Unnamed-code calculations with r2SCAN provided the band gap, ionisation energy and mean nearest-neighbour distance of the 20 films with (010) faces in the table.

| crystal | crystal structure | film | band gap (eV) | ionisation energy (eV) | mean nearest-neighbour distance (Å) |
|---|---|---|---|---|---|
| KCSN(010) | Pbcm | 13.1 Å | 4.637 | 6.2 | 1.71 |
| SiO2(010) | Pna2_1 | 14.2 Å | 4.505 | 8.3 | 1.59 |
| PbSO3(010) | P2_1/m | 5.3 Å | 3.787 | 6.4 | 1.70 |
| HfTiO4(010) | P2/c | 11.2 Å | 3.646 | 8.1 | 1.88 |
| SiGeO4(010) | Cmmm | 12.3 Å | 3.156 | 8.1 | 1.79 |
| NaLi2Sc3N3Cl3(010) | Cm | 10.0 Å | 2.803 | 4.7 | 2.17 |
| TaNbO5(010) | P2_1/m | 9.6 Å | 2.544 | 6.5 | 1.87 |
| GaAlP2(010) | Pmc2_1 | 6.7 Å | 2.127 | 5.7 | 2.30 |
| Lu2Se3(010) | Immm | 11.0 Å | 1.931 | 5.8 | 2.72 |
| Zn2CdHg2Te5(010) | Imm2 | 4.5 Å | 1.789 | 5.3 | 2.67 |
| ZrGeO4(010) | Cmmm | 10.1 Å | 1.247 | 7.2 | 1.94 |
| MgSn2Pb2Se5(010) | Imm2 | 12.0 Å | 0.973 | 4.4 | 2.75 |
| Al3Ga3Sb2As4(010) | Cm | 12.5 Å | 0.868 | 4.9 | 2.48 |
| Si7C(010) | Cm | 3.6 Å | 0.833 | 5.2 | 2.03 |
| PbO2(010) | Pbcn | 5.9 Å | 0.753 | 7.7 | 2.10 |
| AlGaInP3(010) | Imm2 | 5.9 Å | 0.710 | 5.6 | 2.39 |
| Al2GaAsP2(010) | Imm2 | 5.9 Å | 0.682 | 5.7 | 2.36 |
| HgP4(010) | P2_1/c | 7.8 Å | 0.633 | 5.1 | 2.27 |
| Al5Ga5In5Sb6As9(010) | – | 10 Å, Sb at the surface | 0.550 | 4.7 | 2.52 |
| Ba2ZnAsN(010) | P2_1/m | 6.2 Å | 0.485 | 3.0 | 2.24 |

Where the ionisation energy is higher, the mean nearest-neighbour distance is mostly smaller. Contrary to this tendency, the mean nearest-neighbour distance of Lu2Se3(010) (2.72 Å) is larger than that of NaLi2Sc3N3Cl3(010) (2.17 Å), even though the ionisation energy of Lu2Se3(010) (5.8 eV) is higher than that of NaLi2Sc3N3Cl3(010) (4.7 eV).

In addition, Zn2CdHg2Te5(010) has a higher ionisation energy than Ba2ZnAsN(010) (5.3 eV and 3.0 eV, respectively) but a larger mean nearest-neighbour distance (2.67 Å and 2.24 Å, respectively), which constitutes a further exception. The ionisation energy ranges from 3.0 eV for Ba2ZnAsN(010) to 8.3 eV for SiO2(010).